Crystals of space group I4_1md: minimum direct gaps

The table lists the minimum direct gaps of 12 crystals of space group I4_1md, calculated with PBEsol in VASP 6.6.1. Unlike the other columns, the mean atomic mass is obtained directly from the formula and not from the calculations.

| crystal | mean atomic mass (u) | minimum direct gap (eV) |
|---|---|---|
| YAgSeO | 72.9 | 2.29 |
| MnCr2O4 | 31.8 | 1.15 |
| ZrSiO4 | 30.6 | 2.93 |
| ScAgSeO | 61.9 | 1.82 |
| Ga2Se3 | 75.3 | 1.72 |
| In2Se3 | 93.3 | 1.29 |
| ZrHfO4 | 55.6 | 3.75 |
| PtH4 | 39.8 | 2.77 |
| TiSnO4 | 38.4 | 1.66 |
| PdF4 | 36.5 | 0.78 |
| MgAl2Se2S2 | 42.9 | 1.73 |
| SnSeS | 76.6 | 0.59 |

The values show no systematic dependence of the minimum direct gap on the mean atomic mass. ZrHfO4 has the largest minimum direct gap in the table, 3.75 eV. The smallest value, 0.59 eV, belongs to SnSeS.